## How crystals that contain iridium compare in longitudinal speed of sound, bulk modulus, shear modulus and volume per atom

For 11 crystals that contain iridium, we calculated the longitudinal speed of sound, bulk modulus, shear modulus and volume per atom. The calculations used MACE-MPA-0 and were carried out in MACE 0.3.16.

| crystal | structure | longitudinal speed of sound (km/s) | bulk modulus (GPa) | shear modulus (GPa) | volume per atom (Å³) |
|---|---|---|---|---|---|
| RhIr3Sb4Se4 | R3 | 4.84 | 137 | 74.11 | 20.38 |
| Al2Ir | P-62m | 5.61 | 183 | 81.93 | 14.64 |
| AlIr | CsCl type | 5.55 | 266 | 109.72 | 13.63 |
| TiAlIr4 | F-43m | 4.63 | 233 | 59.00 | 16.02 |
| Al8NiRhIr2 | C222 | 4.78 | 71 | 60.01 | 15.92 |
| V2Ir3Ru3 | R-3m | 6.14 | 308 | 178.98 | 14.04 |
| LiCuIr2O6 | R3 | 5.27 | 175 | 53.87 | 10.27 |
| CoIrRu2 | P3m1 | 6.17 | 310 | 168.87 | 13.41 |
| ZrIr2MoSi2 | Pmc2_1 | 5.73 | 238 | 105.14 | 15.12 |
| Ni2CuIr | Pmmm | 5.05 | 207 | 87.96 | 12.19 |
| Al5Ni2Pt2Ir | Cm | 5.06 | 152 | 64.94 | 14.83 |

The shear modulus and the longitudinal speed of sound mostly move together. A higher shear modulus usually comes with a higher longitudinal speed of sound. RhIr3Sb4Se4 and LiCuIr2O6 go against this tendency. RhIr3Sb4Se4 has the higher shear modulus, 74.11 GPa against 53.87 GPa. Yet its longitudinal speed of sound is lower, 4.84 km/s against 5.27 km/s. The 3 crystals that contain nickel have a mean longitudinal speed of sound of 4.96 km/s. The others average 5.49 km/s. CoIrRu2 has the highest longitudinal speed of sound in the table. The lowest belongs to TiAlIr4.